### Crystals of three elements: bulk modulus and elastic constant C44

This data set lists the bulk modulus and elastic constant C44 of 13 crystals of three elements, all calculated with PET-OMat-S in UPET.

| crystal | bulk modulus (GPa) | C44 (GPa) |
|---|---|---|
| In4Sb3As (P-43m) | 37 | 25.8 |
| SrHfSb2 (R-3m) | 52 | 43.1 |
| Ti2VN3 (I4/mmm) | 260 | 118.4 |
| Pb3SeS2 (P-3m1) | 47 | 39.4 |
| V3Pt2Re3 (P-6m2) | 246 | 48.7 |
| TaMnSi (P-62m) | 185 | 156.6 |
| HfNiGe (P6_3mc) | 141 | 99.9 |
| MgCoO2 (P3m1) | 120 | 36.8 |
| TiTa2N3 (P-6) | 261 | 161.8 |
| TaNbN2 (P-3m1) | 314 | 208.0 |
| FeNi2Pt (R3m) | 195 | 71.4 |
| HfTaSi (P3_212) | 154 | 64.4 |
| ZnPdO2 (R-3m) | 133 | 43.3 |

As a general tendency, the elastic constant C44 is higher where the bulk modulus is higher. V3Pt2Re3 and HfNiGe go against this tendency. The bulk modulus of V3Pt2Re3 (246 GPa) is higher than that of HfNiGe (141 GPa), yet its elastic constant C44 (48.7 GPa) is lower than the elastic constant C44 of HfNiGe (99.9 GPa). The 3 crystals that contain nitrogen have a mean elastic constant C44 of 162.7 GPa, and the others one of 62.9 GPa. The elastic constant C44 ranges from 25.8 GPa for In4Sb3As to 208.0 GPa for TaNbN2.